# Band gap, lattice parameter a and formation energy for a set of crystals of space group P3m1 that contain selenium

We report the band gap, lattice parameter a and formation energy of 11 crystals of space group P3m1 that contain selenium, calculated at the PBE+D3(BJ) level with CP2K 2026.2.

| crystal | band gap (eV) | a (Å) | formation energy (eV/atom) |
|---|---|---|---|
| Bi5SbSe6 | 0.000 | 4.21 | -0.303 |
| ZnHgTeSe | 0.000 | 4.29 | -0.245 |
| Cu2TeSe | 0.000 | 4.09 | -0.023 |
| Hg3Te2Se | 0.000 | 4.57 | -0.100 |
| Hg2TeSe | 0.000 | 4.52 | -0.103 |
| Cu2SeS | 0.000 | 3.81 | -0.130 |
| GaHgSeS | 0.000 | 4.10 | -0.214 |
| ZnHgSe2 | 0.000 | 4.17 | -0.383 |
| Cd3Te2Se | 0.279 | 4.54 | -0.405 |
| ZnCdSe2 | 0.658 | 4.16 | -0.586 |
| Sn3SeS5 | 0.800 | 3.73 | -0.464 |

- In general, band gap falls as formation energy rises in this set.
- Compared with ZnCdSe2, Sn3SeS5 has a higher formation energy (-0.464 eV/atom versus -0.586 eV/atom) and yet a larger band gap (0.800 eV versus 0.658 eV).
- Formation energies range from -0.586 eV/atom for ZnCdSe2 to -0.023 eV/atom for Cu2TeSe.
- A mean formation energy of -0.405 eV/atom is found for the 3 crystals that contain zinc. The remaining crystals average -0.218 eV/atom.